## Minimum optical phonon frequency and volume per atom of crystals that contain potassium

The table below lists the minimum optical phonon frequency and volume per atom of 8 crystals that contain potassium, all calculated with PET-OMAD-S in UPET.

\begin{tabular}{lrr}
\hline
crystal & min. optical phonon at Γ (cm⁻¹) & volume per atom (Å³) \\
\hline
KMgCl3 (cubic perovskite) & 53.5 & 24.10 \\
KAuF4 (I4/mcm) & 51.0 & 17.24 \\
K2AuP (Cmcm) & 44.0 & 27.21 \\
KAuTe (P6\_3/mmc) & 28.8 & 30.76 \\
K2HgSnTe4 (I-42m) & 27.4 & 32.94 \\
K2TeCl6 (Fm-3m) & -44.0 & 28.57 \\
CsKPb2Br6 (P4/mmm) & -59.4 & 40.30 \\
K2TlBiCl6 (Fm-3m) & -63.3 & 35.64 \\
\hline
\end{tabular}

A higher minimum optical phonon frequency mostly comes with a smaller volume per atom in this table, though not in every case. Counterexample: KMgCl3, minimum optical phonon frequency 53.5 cm⁻¹, volume per atom 24.10 Å³, against KAuF4, minimum optical phonon frequency 51.0 cm⁻¹, volume per atom 17.24 Å³. The minimum optical phonon frequency is higher for KMgCl3, the volume per atom larger. At the top end of the volume per atom range sits CsKPb2Br6 with 40.30 Å³, and at the bottom end sits KAuF4 with 17.24 Å³.

The table lists phonon frequencies. Those with a minus sign are imaginary, so a structure that has one is not stable in this form.